The following table collects calculated density and lattice parameter a for 10 crystals of the Cu3Au type that contain palladium. We obtain them with EAM in LAMMPS. The formula alone fixes the mean atomic mass, so this column does not depend on the calculations.

```
crystal  mean atomic mass (u)  density (g/cm³)   a (Å)
Ni3Pd                   70.62            9.758  3.6361
Cu3Pd                   74.26            9.735  3.7005
FePd3                   93.78           11.097  3.8288
Pd3Pt                  128.59           14.598  3.8821
AlPd3                   86.56            9.482  3.9286
AuPd3                  129.06           14.032  3.9385
TiPd3                   91.78            9.690  3.9772
MgPd3                   85.89            8.909  4.0008
Ag3Pd                  107.51           10.924  4.0283
Au3Pd                  174.33           17.660  4.0324
```

The density ranges from 8.909 g/cm³ for MgPd3 to 17.660 g/cm³ for Au3Pd. When we move to crystals whose density is higher, the mean atomic mass mostly becomes higher too. The tendency does not hold for Ni3Pd and AlPd3. Although Ni3Pd has a higher density (9.758 g/cm³ against 9.482 g/cm³), its mean atomic mass is lower than that of AlPd3 (70.62 u against 86.56 u). Each step down the group raises the density, as the series Cu3Pd 9.735 g/cm³, Ag3Pd 10.924 g/cm³, Au3Pd 17.660 g/cm³ shows.